Crystals of two elements: Poisson's ratio and minimum direct gap

Below are 9 crystals of two elements with their Poisson's ratio and minimum direct gap. I computed every value in VASP at the AM05 level.

| crystal | structure | Poisson's ratio | minimum direct gap (eV) |
|---|---|---|---|
| GaAs | zinc blende | 0.234 | 0.46 |
| CdTe | zinc blende | 0.334 | 0.69 |
| CdS | zinc blende | 0.355 | 1.11 |
| GaN | wurtzite | 0.255 | 2.01 |
| ZnS | zinc blende | 0.298 | 2.17 |
| SrS | rock salt | 0.228 | 2.86 |
| MgS | rock salt | 0.215 | 3.73 |
| SiC | zinc blende | 0.173 | 4.45 |
| SiO2 | P3_221 | 0.009 | 6.13 |

The Poisson's ratio is highest for CdS, at 0.355, and lowest for SiO2, at 0.009. I see a tendency for crystals with a larger minimum direct gap to have a lower Poisson's ratio, with some exceptions. CdS has a larger minimum direct gap than GaAs (1.11 eV against 0.46 eV), yet its Poisson's ratio is higher (0.355 against 0.234).